We calculated the change in volume per atom and distance to the site's neighbours of 15 point defects in crystals that contain arsenic with PET-OMAD-S, using UPET. The results are collected in the table.

```
crystal       crystal structure                      defect  change in volume (%)  mean distance to neighbours (Å)
Ga6Sb2As3P                 Pmm2                    16.7% Sn                  5.03                            2.686
AlAs                  rock salt  Hg-doped, cell of 32 atoms                  1.58                            2.740
GaAs                       Pa-3  Sn-doped, cell of 32 atoms                  1.20                            2.633
Ca3As2P                   P-62m  La-doped, cell of 36 atoms                  0.67                            2.983
ZnSnAs2                   I-42d  Au-doped, cell of 32 atoms                  0.62                            2.491
Al2In2SbAs3                Pmm2  Se-doped, cell of 32 atoms                  0.34                            2.664
TaNbAsP                    Imm2  Ge-doped, cell of 36 atoms                  0.07                            2.600
Ga3AlAs4                     Cm  Ge-doped, cell of 32 atoms                  0.01                            2.462
In5As4P                     R3m  Si-doped, cell of 30 atoms                 -0.14                            2.558
Ru4AsP                     P4mm  Ge-doped, cell of 24 atoms                 -0.14                            2.572
BaRu2As2                 I4/mmm  Ge-doped, cell of 25 atoms                 -0.38                            2.420
AlGa4As4P                   R3m   S-doped, cell of 30 atoms                 -0.47                            2.457
CdAs2                    I4_122  Si-doped, cell of 24 atoms                 -0.53                            2.469
Al4In4Sb3As5                 Cm                      25% Si                 -0.73                            2.477
In4AsP3                     R3m  Al-doped, cell of 32 atoms                 -1.36                            2.418
```

Of the crystals in the table, La-doped Ca3As2P has the largest distance to the site's neighbours (2.983 Å) and Al-doped In4AsP3 the smallest (2.418 Å). Crystals with a larger distance to the site's neighbours mostly have a larger change in volume per atom as well. The tendency does not hold for Al4In4Sb3As5 with 25% Si and Ge-doped BaRu2As2. With 2.477 Å against 2.420 Å, Al4In4Sb3As5 with 25% Si has the larger distance to the site's neighbours, but with -0.73 % against -0.38 %, its change in volume per atom is smaller. La-doped Ca3As2P and Ga6Sb2As3P with 16.7% Sn form a further exception. Of the two, La-doped Ca3As2P has the larger distance to the site's neighbours, 2.983 Å versus 2.686 Å for Ga6Sb2As3P with 16.7% Sn. Its change in volume per atom, however, is smaller: 0.67 % for La-doped Ca3As2P and 5.03 % for Ga6Sb2As3P with 16.7% Sn. The distance to the site's neighbours hardly differs between Ga6Sb2As3P with 16.7% Sn (2.686 Å) and Se-doped Al2In2SbAs3 (2.664 Å), while the change in volume per atom does: 5.03 % for Ga6Sb2As3P with 16.7% Sn, 0.34 % for Se-doped Al2In2SbAs3.